Listed below are the band gaps of 10 crystals that contain selenium, as calculated with LDA in the unnamed plane-wave code. It should be kept in mind that the mean atomic mass follows from the formula and is not a calculated result.

\begin{tabular}{lrr}
\hline
crystal & mean atomic mass (u) & band gap (eV) \\
\hline
WSeS (P-3m1) & 98.3 & 0.68 \\
TiSe2 (CdI2 type) & 68.6 & 0.00 \\
HgSe (zinc blende) & 139.8 & 0.00 \\
GeSe2 (Fdd2) & 76.9 & 1.33 \\
HgSe (P3\_221) & 139.8 & 0.53 \\
MnSe (zinc blende) & 67.0 & 0.00 \\
WSe2 (P-6m2) & 113.9 & 1.07 \\
InSe (P-6m2) & 96.9 & 0.19 \\
In3Se (Cu3Au type) & 105.9 & 0.00 \\
NaSe (P6\_3/mmc) & 51.0 & 0.36 \\
\hline
\end{tabular}

For the crystals considered here, mean atomic mass and band gap vary largely independently of each other.